Using the unnamed code at the PBE level, we calculated the surface energy, work function and density of states near the Fermi level of 10 films with (0001) faces. The table summarizes the results.

| crystal | crystal structure | film | surface energy (J/m²) | work function (eV) | DOS within 0.2 eV of the Fermi level (states/eV per atom) |
|---|---|---|---|---|---|
| Ti(0001) | P6/mmm | 14.9 Å | 1.9 | 3.34 | 1.03 |
| Pd2Rh(0001) | CdI2 type | 20.2 Å | 1.3 | 5.08 | 2.06 |
| Ru3Mo(0001) | P6_3/mmc | 6.4 Å | 2.5 | 4.83 | 1.22 |
| Fe3Co2(0001) | R-3m | 12.3 Å | 2.6 | 4.39 | 0.81 |
| VSi2(0001) | P6_422 | 4.2 Å | 2.0 | 4.33 | 0.49 |
| In3Ni2(0001) | P-3m1 | 16.1 Å | 1.0 | 4.16 | 0.41 |
| Co3Mo(0001) | P6_3/mmc | 8.2 Å | 2.6 | 5.02 | 1.12 |
| Fe2Ni9Pt(0001) | P-3m1 | 6.2 Å | 2.1 | 5.07 | 1.25 |
| Ga2InAu2(0001) | P6_3/mmc | 6.6 Å | 0.6 | 4.08 | 0.40 |
| TaSi2(0001) | P6_222 | 11.0 Å | 2.4 | 4.19 | 0.73 |

In most cases, the density of states near the Fermi level is higher where the work function is larger. VSi2(0001) departs from this trend: its work function of 4.33 eV exceeds the 3.34 eV of Ti(0001), yet its density of states near the Fermi level of 0.49 states/eV per atom is lower than the 1.03 states/eV per atom of Ti(0001). At the extremes of work function lie Pd2Rh(0001), with 5.08 eV, and Ti(0001), with 3.34 eV.